Calculations with PBE, carried out in SIESTA 5.4.2, gave the density of states near the Fermi level and work function of 17 films that contain platinum shown in the table. Structural relaxation had been carried out beforehand with PBEsol, and those structures were used without change.

\begin{tabular}{lrrrr}
\hline
crystal & crystal structure & film & DOS within 0.2 eV of the Fermi level (states/eV per atom) & work function (eV) \\
\hline
Ga3Pt2(0001) & P-3m1 & 20.9 Å & 0.220 & 4.256 \\
Al2CdPt(10-10) & P-3m1 & 14.2 Å & 0.332 & 3.830 \\
Pt2SiGe(100) & Pmn2\_1 & 5.4 Å & 0.439 & 4.665 \\
LaPt2SiGe(010) & Pmm2 & 10.8 Å & 0.451 & 3.824 \\
PtBi2(100) & I4/mmm & 8.5 Å & 0.470 & 4.125 \\
PtSn4(001) & Ccce & 6.4 Å & 0.480 & 4.007 \\
PtBi(11-20) & NiAs type & 8.7 Å & 0.515 & 4.078 \\
Al5NiCuPt2(11-20) & P3m1 & 4.0 Å & 0.529 & 4.230 \\
NiPtW(100) & Imm2 & 5.4 Å & 0.685 & 4.489 \\
Al5Ni4Pt(110) & P4/mmm & 4.1 Å & 0.708 & 4.640 \\
Ti2NiPtSi2(010) & P2\_1/m & 3.7 Å & 0.753 & 4.310 \\
Cu3Pt2(10-11) & R-3m & 4.6 Å & 0.868 & 5.114 \\
AlPt3(111) & Cu3Au type & 4.5 Å & 0.923 & 5.206 \\
FeCo2Pt(110) & Pmmm & 6.3 Å & 1.093 & 4.833 \\
AlCo2Pt(110) & Pmmm & 8.5 Å & 1.283 & 4.679 \\
Co2PtIr(100) & I-4m2 & 7.3 Å & 1.522 & 4.687 \\
CoNiPdPt(110) & P4mm & 3.8 Å & 1.535 & 4.822 \\
\hline
\end{tabular}

In most cases, a larger work function was accompanied by a higher density of states near the Fermi level. For Pt2SiGe(100) and Al5NiCuPt2(11-20), the relation was reversed: Pt2SiGe(100) had the larger work function (4.665 eV, compared with 4.230 eV), yet its density of states near the Fermi level (0.439 states/eV per atom) was lower than that of Al5NiCuPt2(11-20) (0.529 states/eV per atom). The 4 crystals that contain cobalt had a mean work function of 4.755 eV, compared with 4.367 eV for the remainder. Of the crystals in the table, AlPt3(111) had the largest work function (5.206 eV) and LaPt2SiGe(010) the smallest work function (3.824 eV). With 4.640 eV and 4.679 eV, Al5Ni4Pt(110) and AlCo2Pt(110) hardly differed in work function. Their density of states near the Fermi level, however, was 0.708 states/eV per atom and 1.283 states/eV per atom.